# Crystals that contain oxygen: maximum atomic spin moment and band gap

This table covers 13 crystals that contain oxygen. Its columns give the maximum atomic spin moment and band gap, computed with PBEsol+SOC using VASP 6.6.1. The atoms were not relaxed in these runs. That step had been done before, with HSE06. Keep in mind that the mean atomic mass is not computed. It is fixed by the formula.

| crystal | mean atomic mass (u) | max. spin moment of an atom (μB) | band gap (eV) |
|---|---|---|---|
| CuWO4 (P2/c) | 52 | 0.588 | 0.000 |
| HfVSn2O8 (Immm) | 50 | 0.949 | 0.000 |
| MgVO3 (Cmcm) | 25 | 0.987 | 0.862 |
| VSnO4 (Cmmm) | 39 | 0.999 | 0.000 |
| Sr3NiO4 (Pm-3m) | 48 | 1.472 | 0.000 |
| ZrNiO3 (R-3) | 40 | 1.548 | 1.028 |
| ZrCoO3 (R-3) | 40 | 2.572 | 0.000 |
| CoSnO3 (R-3) | 45 | 2.578 | 0.000 |
| SrMnSO6 (P312) | 30 | 2.634 | 0.828 |
| SrMnTeO6 (P312) | 41 | 2.675 | 1.175 |
| SrCrO2 (P4/mmm) | 43 | 3.035 | 0.000 |
| Fe2O3 (R-3c) | 32 | 3.193 | 0.000 |
| BiFeO3 (R3c) | 63 | 3.645 | 0.814 |

In the table, BiFeO3 has the largest maximum atomic spin moment. That value is 3.645 μB. At the other end sits CuWO4, with 0.588 μB. Put the band gap next to the maximum atomic spin moment. No clear pattern shows up in this set.

We should keep in mind that not all of these crystals may be makeable. Calculations of this kind cannot show that. Some exist only on paper.